Here are 15 crystals of space group Pmmm that contain palladium, each with its lattice parameter b and density of states near the Fermi level. None of these numbers is measured. They come from PBEsol calculations that I ran in the unnamed plane-wave code.

| crystal | b (Å) | DOS within 0.2 eV of the Fermi level (states/eV per atom) |
|---|---|---|
| MnCo3Pd2Pt2 | 3.76 | 1.5 |
| Ni3Pd | 3.49 | 1.6 |
| MnPd2Pt2Ru3 | 3.82 | 1.2 |
| NiAuPd4Sn2 | 3.99 | 0.5 |
| NiPdW2 | 3.93 | 0.9 |
| Ag3AuPd3Sb | 4.13 | 0.3 |
| NiCuPdSn | 3.77 | 0.4 |
| Fe2Ni4PdIr | 3.71 | 0.9 |
| NiCuPd4Sn2 | 4.00 | 0.4 |
| TiPdSi2 | 3.90 | 0.5 |
| NiAgPd4Sn2 | 4.01 | 0.4 |
| Fe2Ni4PdPt | 3.69 | 0.8 |
| CoPd | 3.54 | 0.9 |
| MnFe2Ni4Pd | 3.58 | 0.9 |
| Fe2CoNi4Pd | 3.60 | 0.7 |

The densities of states near the Fermi level range from 0.3 states/eV per atom for Ag3AuPd3Sb up to 1.6 states/eV per atom for Ni3Pd. I see a general tendency for the lattice parameter b to be smaller when the density of states near the Fermi level is higher. It is a tendency, not a law. MnPd2Pt2Ru3 and Fe2CoNi4Pd break the pattern. With 1.2 states/eV per atom, MnPd2Pt2Ru3 has the higher density of states near the Fermi level (against 0.7 states/eV per atom for Fe2CoNi4Pd), while its lattice parameter b of 3.82 Å is larger than the 3.60 Å of Fe2CoNi4Pd. Averaging the density of states near the Fermi level gives 1.2 states/eV per atom for the 3 crystals that contain manganese and 0.7 states/eV per atom for all the others.